### Calculated density, formation energy and lattice parameter a of crystals of space group Pm that contain germanium

This table gives calculated density, formation energy and lattice parameter a for 16 crystals of space group Pm that contain germanium. The calculations used revPBE and were run in SIESTA. The mean atomic mass comes straight from the formula, not from the calculations.

```
crystal      density (g/cm³)  mean atomic mass (u)  formation energy (eV/atom)   a (Å)
PdPt3Si3Ge            11.004                 106.1                     -0.5633  5.7521
Co3PtSi3Ge             8.285                  66.1                     -0.4247  5.3490
Co3PdSi3Ge             6.933                  55.0                     -0.3713  5.4085
Ni3PdGe4               8.005                  71.6                     -0.2523  5.5686
Co2Pt2Si3Ge            9.728                  83.1                     -0.4567  5.3964
NiPt3Si2Ge2           11.159                 105.7                     -0.4687  5.6353
PdIr3Si3Ge            11.420                 105.0                     -0.5766  5.5991
Pd4Si3Ge               7.651                  72.8                     -0.4614  5.7947
Pt4Si3Ge              12.102                 117.2                     -0.5770  5.7612
Pt2Ir2Si3Ge           12.542                 116.4                     -0.5912  5.5388
Ni2Pt2Si3Ge            9.511                  83.1                     -0.4639  5.5121
ZrTi3Si2Ge2            5.424                  54.5                     -0.6686  5.2207
ZrHf3Si2Ge2            9.408                 103.5                     -0.7141  5.3740
Ni4Si3Ge               6.355                  49.0                     -0.3902  5.2947
Ir4Si3Ge              12.818                 115.7                     -0.5583  5.6378
Co3NiSi3Ge             6.554                  49.0                     -0.3734  5.3696
```

The lattice parameter a is largest for Pd4Si3Ge (5.7947 Å) and smallest for ZrTi3Si2Ge2 (5.2207 Å). On the whole, the lattice parameter a and the mean atomic mass rise together, though not in every case. The tendency does not hold for Pd4Si3Ge and Pt2Ir2Si3Ge. With 5.7947 Å, Pd4Si3Ge has a larger lattice parameter a than Pt2Ir2Si3Ge (5.5388 Å), while its mean atomic mass, 72.8 u, is lower than that of Pt2Ir2Si3Ge (116.4 u). Compare ZrHf3Si2Ge2 and Co3NiSi3Ge. Their lattice parameter a is nearly equal, 5.3740 Å and 5.3696 Å, while their mean atomic mass clearly differs, 103.5 u and 49.0 u.